### Calculated basal-plane Drude plasma energy and transverse speed of sound for crystals that contain titanium

In this exercise we look at 10 crystals that contain titanium. For each one, the basal-plane Drude plasma energy and transverse speed of sound were calculated with PBEsol, using the unnamed code.

| crystal | structure | basal-plane Drude plasma energy (eV) | transverse speed of sound (km/s) |
|---|---|---|---|
| HfTi2N3 | P-3m1 | 6.7 | 4.625 |
| TiVMoC2 | R3m | 4.2 | 4.610 |
| HfTiCN | P4/mmm | 5.9 | 4.541 |
| TiMoN | I4_1md | 3.5 | 3.485 |
| TiTaGe2 | P4mm | 6.0 | 2.953 |
| Ti2AsC | R-3m | 4.9 | 2.778 |
| TiTaAlRu | P4mm | 4.7 | 2.628 |
| Ti3Pd2 | I4/mmm | 4.1 | 2.618 |
| TiTaGe2 | R-3m | 4.3 | 2.411 |
| Ti2Ta3 | I4/mmm | 6.8 | 1.539 |

If we sort the crystals by transverse speed of sound, the basal-plane Drude plasma energy values come out in no recognisable order.